# Calculated effective hole mass, shear modulus and maximum zone-centre phonon frequency without LO shift for crystals that contain titanium

For 8 crystals that contain titanium, the effective hole mass, shear modulus and maximum zone-centre phonon frequency without LO shift were calculated with PBEsol using VASP, and the results are collected in the table.

| crystal | hole mass (mₑ) | shear modulus (GPa) | max. phonon at Γ, no LO shift (cm⁻¹) |
|---|---|---|---|
| TiNiSn (half-Heusler) | 0.92 | 74.0 | 254 |
| HfTiS4 (I-4) | 1.95 | 7.6 | 412 |
| TiNi4SiO8 (F-43m) | 1.61 | 69.1 | 759 |
| Mg4TiSiO8 (F-43m) | 2.14 | 94.4 | 803 |
| TiSi2C3 (Cmc2_1) | 1.34 | 94.4 | 822 |
| Sr2HfTiO6 (Fm-3m) | 1.16 | 106.5 | 855 |
| TiSiO4 (Pmn2_1) | 1.69 | 148.0 | 885 |
| Ti2SiGeO8 (I-4m2) | 2.00 | 91.2 | 975 |

The highest maximum zone-centre phonon frequency without LO shift in the table was found for Ti2SiGeO8 (975 cm⁻¹), the lowest maximum zone-centre phonon frequency without LO shift for TiNiSn (254 cm⁻¹). A higher shear modulus tended to go with a higher maximum zone-centre phonon frequency without LO shift in this set. Sr2HfTiO6 did not follow this tendency. Its shear modulus was higher than that of Ti2SiGeO8 (106.5 GPa against 91.2 GPa), yet its maximum zone-centre phonon frequency without LO shift was lower, at 855 cm⁻¹ against 975 cm⁻¹. Averaged over the 5 crystals that contain oxygen, the maximum zone-centre phonon frequency without LO shift was 855 cm⁻¹. For the other crystals, the mean was 496 cm⁻¹.